## Results for crystals of space group I4/mmm: birefringence, Debye temperature, bulk modulus and refractive index

The 6 crystals of space group I4/mmm in the following table were each treated with PBEsol in VASP, and the table shows the calculated birefringence, Debye temperature, bulk modulus and refractive index.

| crystal | birefringence, extraordinary less ordinary index | elastic Debye temperature (K) | bulk modulus (GPa) | long-wavelength refractive index |
|---|---|---|---|---|
| K2CaH4 | -0.02 | 383.2 | 20.8 | 1.739 |
| K2HgO2 | 0.22 | 215.7 | 32.2 | 1.779 |
| BaO2 | 0.08 | 344.7 | 79.8 | 1.916 |
| BaLi2Ta2O7 | -0.13 | 484.2 | 116.7 | 2.202 |
| Sr2SiO4 | -0.01 | 577.4 | 139.9 | 1.962 |
| Hf2N2O | -0.44 | 308.8 | 170.5 | 2.326 |

The bulk modulus and the refractive index broadly move together. A crystal with a higher bulk modulus will usually have a higher refractive index, though not always. Sr2SiO4 and BaLi2Ta2O7 go against this tendency. The bulk modulus is higher for Sr2SiO4 (139.9 GPa) than for BaLi2Ta2O7 (116.7 GPa), whereas the refractive index of Sr2SiO4, 1.962, is lower than that of BaLi2Ta2O7, 2.202. The highest bulk modulus here is that of Hf2N2O, 170.5 GPa, and the lowest is found for K2CaH4, 20.8 GPa.